**Minimum optical phonon frequency and minimum direct gap of crystals that contain niobium from calculation**

For 6 crystals that contain niobium, the minimum optical phonon frequency and minimum direct gap given in the table were obtained from PBEsol calculations performed with the unnamed code.

| crystal | structure | min. optical phonon at Γ (cm⁻¹) | minimum direct gap (eV) |
|---|---|---|---|
| TaNbN2 | Cm | 169 | 0.728 |
| Nb2S5 | Pmmn | -47 | 0.782 |
| Ta2NbSbO10 | Pmm2 | 34 | 1.762 |
| BaNb6O16 | Amm2 | -205 | 2.450 |
| NbTlO3 | Pbcm | -68 | 2.984 |
| Ca2LaNbO6 | Fm-3m | -248 | 3.026 |

The minimum direct gap is largest for Ca2LaNbO6 (3.026 eV) and smallest for TaNbN2 (0.728 eV). The minimum direct gap tends to decrease as the minimum optical phonon frequency increases, so that crystals whose minimum optical phonon frequency is higher mostly show a smaller minimum direct gap. For Ta2NbSbO10 and Nb2S5 the tendency does not hold. With 34 cm⁻¹, the minimum optical phonon frequency of Ta2NbSbO10 is higher than the -47 cm⁻¹ of Nb2S5, yet its minimum direct gap, 1.762 eV, is larger than 0.782 eV. Negative entries among the phonon frequencies in this table stand for imaginary modes, and their presence means that the corresponding structure is unstable in this form.